## Calculated electron affinity and minimum direct gap for films that contain sulfur

What this table holds is the electron affinity and minimum direct gap of 9 films that contain sulfur. None of it is measured: every value comes from PBE calculations run in CP2K. The starting point is a set of structures relaxed with r2SCAN, a different method from the one behind these results.

| crystal | crystal structure | film | electron affinity (eV) | minimum direct gap (eV) |
|---|---|---|---|---|
| MgCdHg3S5(100) | Imm2 | 6.2 Å | 4.47 | 0.952 |
| ZnPbSeS(10-10) | P6_3mc | 10.2 Å | 3.98 | 1.368 |
| InAgS2(110) | I-42d | 6.3 Å | 4.25 | 1.593 |
| Ag3PS4(100) | Pmn2_1 | 15.1 Å | 3.99 | 1.614 |
| LaSO(110) | Cmce | 8.0 Å | 1.72 | 2.000 |
| BaNa2S2(11-20) | P-3m1 | 6.8 Å | 2.24 | 2.018 |
| CsLiS(11-20) | P6_3/mmc | 8.5 Å | 1.49 | 2.071 |
| MgCdS2(11-20) | P3m1 | 10.2 Å | 3.92 | 2.372 |
| PbSO3(010) | P2_1/m | 10.6 Å | 2.91 | 3.133 |

If you sort by minimum direct gap, the electron affinities tend to drop as you go, so a larger minimum direct gap mostly goes with a smaller electron affinity. Compare MgCdS2(11-20) with LaSO(110). The minimum direct gap is larger for MgCdS2(11-20) (2.372 eV against 2.000 eV), but the electron affinity of MgCdS2(11-20) is larger (3.92 eV against 1.72 eV). If you run down the column, PbSO3(010) has the largest minimum direct gap at 3.133 eV, and MgCdHg3S5(100) has the smallest at 0.952 eV.